Calculated band gaps of crystals of space group P4/mmm that contain fluorine

Below are the band gaps of 9 crystals of space group P4/mmm that contain fluorine. They come from LDA calculations in Quantum ESPRESSO. The structures come from an earlier relaxation with PBEsol. Unlike the other columns, the mean atomic mass needs no calculation. The formula gives it.

| crystal | band gap (eV) | mean atomic mass (u) |
|---|---|---|
| Sr2AsF | 0.00 | 67.3 |
| RbKHg2F6 | 0.19 | 64.0 |
| SrPbF4 | 4.03 | 61.8 |
| RbKCd2F6 | 2.77 | 46.3 |
| SrCdF4 | 3.81 | 46.0 |
| SrZnF4 | 3.83 | 38.2 |
| K2PdF4 | 1.33 | 37.2 |
| SrCaF4 | 6.66 | 33.9 |
| SrMgF4 | 5.52 | 31.3 |

- The band gap ranges from 0.00 eV for Sr2AsF to 6.66 eV for SrCaF4.
- The band gap largely runs against the mean atomic mass. Crystals with a higher mean atomic mass mostly show a smaller band gap.
- Compare SrPbF4 with K2PdF4. The mean atomic mass of SrPbF4 is higher, at 61.8 u against 37.2 u. But its band gap is larger, at 4.03 eV against 1.33 eV.
- The mean band gap is 1.43 eV among the 3 crystals that contain potassium and 3.98 eV among the remaining ones.